## Calculated maximum atomic spin moment and maximum gap near the Fermi level for point defects in crystals that contain oxygen

The table below covers 15 point defects in crystals that contain oxygen and gives the maximum atomic spin moment and maximum gap near the Fermi level of each. PBE calculations in VASP supply every value. We take the crystal structures from relaxations carried out with r2SCAN.

| crystal | crystal structure | defect | max. spin moment of an atom (μB) | max. gap near the Fermi level (eV) |
|---|---|---|---|---|
| Al2CoO4 | spinel | Co vacancy, cell of 55 atoms | 2.67 | 0.9 |
| LuYTa2O8 | C2 | middle pair of N dopants, cell of 24 atoms | 1.01 | 2.3 |
| YNbO4 | P2/c | Ti-doped, cell of 24 atoms | 0.79 | 2.9 |
| GaBO3 | R-3c | B vacancy, cell of 39 atoms | 0.71 | 3.1 |
| Zr2HfTiO8 | I-4 | Hf vacancy, cell of 47 atoms | 0.59 | 2.6 |
| RbCOF3 | P2_1/c | N-doped, cell of 24 atoms | 0.57 | 3.9 |
| Ta2O5 | C2/m | 5% N | 0.50 | 2.0 |
| WMoO6 | P4cc | N-doped, cell of 32 atoms | 0.44 | 0.4 |
| TiO2 | Pbcn | 25% Ga | 0.35 | 2.0 |
| Lu3GaO6 | R-3 | Ga vacancy (site 2 of 2), cell of 39 atoms | 0.22 | 3.8 |
| AlGa2InO6 | R3 | Hg-doped, cell of 40 atoms | 0.18 | 1.6 |
| ScInSi2O7 | C2 | In interstitial, cell of 34 atoms | 0.17 | 1.5 |
| AlBO3 | R-3c | Zn-doped, cell of 40 atoms | 0.08 | 6.0 |
| NaLiNb2O6 | R3 | Li vacancy, cell of 39 atoms | 0.08 | 3.0 |
| ZnCdSiGeO6 | R3 | Ga-doped, cell of 40 atoms | 0.08 | 2.4 |

N-doped WMoO6 shows the smallest maximum gap near the Fermi level (0.4 eV), while Zn-doped AlBO3 shows the largest (6.0 eV). The maximum atomic spin moment and the maximum gap near the Fermi level show no clear relation in this table.